Calculated change in volume per atom, maximum gap near the Fermi level and distance to the site's neighbours of point defects in crystals that contain oxygen

Calculated values of change in volume per atom, maximum gap near the Fermi level and distance to the site's neighbours are reported here for 15 point defects in crystals that contain oxygen. They were obtained with the unnamed plane-wave code at the r2SCANh level.

\begin{tabular}{lrrrrr}
\hline
crystal & crystal structure & defect & change in volume (\%) & max. gap near the Fermi level (eV) & mean distance to neighbours (Å) \\
\hline
PbO2 & Pbcn & S-doped, cell of 24 atoms & 4.640 & 0.307 & 2.49 \\
GeNi2O4 & spinel & Br-doped, cell of 28 atoms & 5.650 & 0.793 & 2.37 \\
Sr3SiO & Pnma & S-doped, cell of 40 atoms & 4.155 & 1.169 & 2.80 \\
Ca2SnO4 & Pbam & As-doped, cell of 28 atoms & 6.419 & 1.233 & 2.65 \\
Bi2SeO2 & I4/mmm & 25\% Ga & -1.727 & 1.507 & 1.89 \\
TaNO & C2/m & Pb-doped, cell of 48 atoms & 1.666 & 1.561 & 2.26 \\
ZnAg2SiO4 & Pc & Hg-doped, cell of 32 atoms & 2.352 & 1.571 & 2.22 \\
BaTiO3 & P4mm & Ge-doped, cell of 30 atoms & 11.514 & 1.582 & 2.41 \\
SrTiO3 & I4/mcm & K-doped, cell of 40 atoms & 5.757 & 1.822 & 2.33 \\
LiLa2FeO6 & R-3 & Ru-doped, cell of 40 atoms & 1.991 & 2.007 & 1.93 \\
Sc2Ge2O7 & C2/m & P-doped, cell of 33 atoms & 3.808 & 2.018 & 2.14 \\
ScTaO4 & P2/c & 12.5\% Ir & -0.323 & 2.129 & 1.97 \\
Mg2VO3 & Immm & N-doped, cell of 36 atoms & -0.020 & 2.391 & 2.08 \\
HfO2 & P4\_2/nmc & Te-doped, cell of 48 atoms & 0.747 & 4.498 & 2.14 \\
SiO2 & I-42d & 12.5\% Li & 6.096 & 4.601 & 1.86 \\
\hline
\end{tabular}

Crystals with a larger maximum gap near the Fermi level generally have a smaller distance to the site's neighbours, although the trend is not without exceptions. A comparison of P-doped Sc2Ge2O7 and Bi2SeO2 with 25% Ga runs against this tendency. P-doped Sc2Ge2O7 has the larger maximum gap near the Fermi level of the two (2.018 eV against 1.507 eV), while its distance to the site's neighbours (2.14 Å) is larger than that of Bi2SeO2 with 25% Ga (1.89 Å).